**Crystals that contain oxygen: volume per atom and band gap**

Below are the volume per atom and band gap of 7 crystals that contain oxygen. We calculated them with MS2, using GPAW.

| crystal | volume per atom (Å³) | band gap (eV) |
|---|---|---|
| SrPbO3 (cubic perovskite) | 15.139 | 0.000 |
| SiO2 (P4_12_12) | 14.348 | 6.039 |
| SrHfO3 (cubic perovskite) | 13.979 | 4.022 |
| CaHfO3 (cubic perovskite) | 13.640 | 3.997 |
| CdO (rock salt) | 12.947 | 0.000 |
| Li4SO (P4/mmm) | 11.616 | 3.098 |
| SrGeO3 (cubic perovskite) | 11.130 | 0.295 |

There is no clear link between band gap and volume per atom in this table. The largest volume per atom belongs to SrPbO3, with 15.139 Å³. The smallest volume per atom belongs to SrGeO3, with 11.130 Å³.